**Crystals that contain aluminium: elastic constant C12 and shear modulus**

For 7 crystals that contain aluminium, the elastic constant C12 and shear modulus were calculated with UPET 0.3.1 at the PET-OMat-S+D3(BJ) level and are given in the table.

```
crystal     structure  C12 (GPa)  shear modulus (GPa)
AlInTe2         P-6m2       20.9                   15
Al2B2AsPN2      P-6m2      164.8                   45
Y2ScAlN4          R3m      125.9                  113
ZnAl2Se4          I-4       30.7                   28
Al4TeSeS2        P3m1       22.7                   18
AlGa4Sb5          R3m       29.7                   30
AlInS3            R3c       72.2                   34
```

For most crystals in the table, a higher elastic constant C12 corresponds to a higher shear modulus. One exception is Al2B2AsPN2. Its elastic constant C12 is higher than that of Y2ScAlN4 (164.8 GPa against 125.9 GPa), but its shear modulus, 45 GPa, is lower than that of Y2ScAlN4, 113 GPa. Of all crystals in the table, Y2ScAlN4 has the highest shear modulus, at 113 GPa. AlInTe2 has the lowest, at 15 GPa.